Density and volume per atom in crystals of space group P2_1/m, calculated values

MACE-MPA-0 calculations in MACE supply the density and volume per atom for the 9 crystals of space group P2_1/m of this table.

| crystal | density (g/cm³) | volume per atom (Å³) |
|---|---|---|
| Na3MnPCO7 | 2.8 | 12.56 |
| LaCN2Cl | 4.5 | 15.99 |
| ZrHfS4 | 5.4 | 20.58 |
| ZrHfSe4 | 6.9 | 23.64 |
| NbWSi4 | 7.7 | 13.98 |
| FeCo | 8.2 | 11.60 |
| ZrHf2C3 | 10.5 | 12.79 |
| WMo | 14.6 | 15.86 |
| TaW | 17.8 | 17.06 |

The volume per atom does not follow the density in any clear way here. To obtain the density in g/cm³, divide the mean atomic mass in u by the volume per atom in Å³ and multiply by 1.6605.

Of the crystals listed, ZrHfSe4 has the largest volume per atom, at 23.64 Å³, and FeCo the smallest, at 11.60 Å³. The 3 crystals that contain zirconium have a mean volume per atom of 19.00 Å³. The others average 14.51 Å³.